For 6 crystals of three elements, the effective electron mass, minimum direct gap and effective hole mass were calculated in Quantum ESPRESSO with LDA, and the table collects the results. Before these calculations, the crystal structures were relaxed with r2SCAN+D3(BJ). The mean atomic mass was derived from the formula rather than computed.

```
crystal,electron mass (mₑ),mean atomic mass (u),minimum direct gap (eV),hole mass (mₑ)
ZrMo2O8 (C2/m),0.97,37.37,3.03,2.18
Al2SeS (Cm),0.45,41.25,2.07,0.48
ZrNCl (R-3m),0.87,46.89,2.07,0.91
In2SeS (Cm),0.25,85.17,1.30,0.32
MoTeSe (P-3m1),0.59,100.84,1.21,1.18
MgSn5O6 (Pm),0.48,59.49,1.18,0.85
```

The effective electron mass ranged from 0.25 mₑ for In2SeS to 0.97 mₑ for ZrMo2O8. Where the effective hole mass was larger, the effective electron mass was usually larger too. MoTeSe and ZrNCl went against this. MoTeSe had the larger effective hole mass, 1.18 mₑ against 0.91 mₑ, but its effective electron mass, 0.59 mₑ, was smaller than the 0.87 mₑ of ZrNCl. Taken as a group, the 3 crystals that contain selenium averaged 0.43 mₑ in effective electron mass, the remaining ones 0.77 mₑ.